Density and volume per atom of crystals of space group Cm

Each row gives density and volume per atom for one of 13 crystals of space group Cm. The numbers were calculated with PBE, using VASP 6.6.1.

| crystal | density (g/cm³) | volume per atom (Å³) |
|---|---|---|
| Al4SbAsP2 | 3.217 | 23.7 |
| Al2Ga2AsP3 | 3.485 | 21.5 |
| Si2Ge2SN4O | 3.748 | 13.5 |
| Al2InSb2As | 4.542 | 29.7 |
| Al2InSb3 | 4.599 | 32.1 |
| Mg2Zn3CdO6 | 4.813 | 13.0 |
| Ga5InAs5P | 4.981 | 24.1 |
| Ga5InAs6 | 5.117 | 24.7 |
| AlGa3In2Sb6 | 5.143 | 32.2 |
| Mg2ZnCd2Hg3Te8 | 5.799 | 35.1 |
| AlIn5N6 | 6.290 | 15.1 |
| GaIn3N4 | 6.526 | 15.0 |
| Ni3Cu2Sn2 | 8.302 | 15.4 |

The highest density in the table belongs to Ni3Cu2Sn2, at 8.302 g/cm³. The lowest belongs to Al4SbAsP2, at 3.217 g/cm³. The volume per atom does not follow the density in any obvious way. We compute density from two numbers: the mean atomic mass and the volume per atom. Divide the first by the second. For mass in u and volume in Å³, the factor 1.6605 converts the result to g/cm³. The mean density is 3.894 g/cm³ for the 3 crystals that contain phosphorus. It is 5.488 g/cm³ for all other entries.